# Crystals of space group R3m: calculated elastic constant C33, shear modulus and elastic constant C12

Using CP2K 2026.2 with LDA, I calculated the elastic constant C33, shear modulus and elastic constant C12 of 8 crystals of space group R3m, as listed below.

| crystal | C33 (GPa) | shear modulus (GPa) | C12 (GPa) |
|---|---|---|---|
| Al2PN | 280 | 60 | 63.31 |
| Ga2AsP | 168 | 51 | 47.60 |
| Zn2TeSe | 114 | 28 | 41.93 |
| Hg2TeSe | 81 | 14 | 40.69 |
| Cd2TeSe | 79 | 15 | 39.13 |
| GaAlSb2 | 112 | 33 | 34.22 |
| Sb2Te2Se | 61 | 29 | 25.96 |
| In2TeSe | 33 | 15 | 20.53 |

Crystals with a higher shear modulus mostly had a higher elastic constant C33 as well. This did not hold for Sb2Te2Se compared with Hg2TeSe. With a higher shear modulus of 29 GPa against 14 GPa, Sb2Te2Se still had a lower elastic constant C33, 61 GPa against 81 GPa. Down one group, the shear modulus decreased at each step, as the series Zn2TeSe 28 GPa, Cd2TeSe 15 GPa, Hg2TeSe 14 GPa showed.